This table collects calculated formation energy, mean nearest-neighbour distance and bulk modulus for 10 crystals that contain indium. The method throughout is PET-OMat-S, and the program is UPET.

| crystal | structure | formation energy (eV/atom) | mean nearest-neighbour distance (Å) | bulk modulus (GPa) |
|---|---|---|---|---|
| LuMgIn3Tl3 | P-4m2 | -0.1146 | 3.32 | 39 |
| BaZrInSi2 | Cmmm | -0.2862 | 2.79 | 53 |
| InCo2 | P6_3/mmc | 0.3016 | 2.54 | 132 |
| In2BSb2As | I-4m2 | 0.1818 | 2.53 | 54 |
| Al3In3Co2CuAu | Pm | -0.1472 | 2.53 | 96 |
| InCuSe2 | R3m | -0.3933 | 2.50 | 50 |
| AlGa3InAs4P | Cm | -0.3467 | 2.47 | 60 |
| YScInN3 | P-3m1 | -1.1343 | 2.34 | 163 |
| YAlInN3 | P3m1 | -0.7603 | 2.25 | 171 |
| Sc2InN3 | Immm | -1.1924 | 2.25 | 179 |

The formation energy ranges from -1.1924 eV/atom for Sc2InN3 to 0.3016 eV/atom for InCo2. As a rule, crystals with a larger mean nearest-neighbour distance also have a higher formation energy, though the tendency is not strict.

One exception is BaZrInSi2. Its mean nearest-neighbour distance is larger than that of In2BSb2As (2.79 Å against 2.53 Å), yet its formation energy is lower (-0.2862 eV/atom against 0.1818 eV/atom). A similar mean nearest-neighbour distance does not guarantee a similar formation energy. For InCo2 and InCuSe2 the mean nearest-neighbour distance is 2.54 Å and 2.50 Å, while the formation energy is 0.3016 eV/atom and -0.3933 eV/atom. Averaged over the 3 crystals that contain nitrogen, the formation energy is -1.0290 eV/atom, compared with -0.1149 eV/atom for the rest.

It should be kept in mind that not every crystal listed here is known to be makeable. Some have so far been studied only in calculations.